### Table of maximum shift of a host atom, maximum gap near the Fermi level and defect formation energy for point defects in crystals that contain oxygen

All values of maximum shift of a host atom, maximum gap near the Fermi level and defect formation energy in this table come from r2SCAN calculations performed with the unnamed code on 11 point defects in crystals that contain oxygen.

| crystal | crystal structure | defect | max. shift of a host atom (Å) | max. gap near the Fermi level (eV) | defect formation energy (eV) |
|---|---|---|---|---|---|
| GaInCu2O4 | Pmma | In vacancy, cell of 31 atoms | 0.150 | 0.358 | 6.1 |
| KCrO2 | C2/m | H interstitial, cell of 33 atoms | 0.443 | 1.446 | 2.3 |
| BaAl2B2O7 | R32 | O vacancy (2-fold site), cell of 47 atoms | 0.320 | 3.847 | 5.9 |
| KLi4NbO5 | P-1 | Li-on-Nb antisite, cell of 44 atoms | 0.395 | 3.105 | 12.6 |
| SrHfO3 | Pnma | Sr vacancy, cell of 39 atoms | 0.356 | 4.628 | 9.8 |
| LiLa2FeO6 | R-3 | Fe-on-La antisite, cell of 40 atoms | 0.499 | 1.255 | 7.8 |
| MgZnO2 | R-3m | O vacancy, cell of 51 atoms | 0.200 | 2.401 | 5.7 |
| Cu3AgO2 | R-3m | Ag vacancy, cell of 23 atoms | 0.209 | 1.054 | 0.6 |
| SrSb2O6 | P-31m | Li interstitial, cell of 28 atoms | 0.163 | 3.655 | −0.4 |
| Na3ClO | Pm-3m | Li interstitial, cell of 41 atoms | 0.477 | 2.559 | 2.1 |
| Mg2ZnO3 | P-3m1 | O vacancy (next to 3 Mg and 3 Zn), cell of 23 atoms | 0.138 | 2.410 | 5.8 |

At the upper end of the range of maximum gap near the Fermi level lies the Sr vacancy in SrHfO3 with 4.628 eV, and at the lower end the In vacancy in GaInCu2O4 with 0.358 eV. Comparing the maximum gap near the Fermi level with the defect formation energy across the table reveals no systematic trend.

The defects are neutral, and their energies refer to atoms exchanged with the pure elements.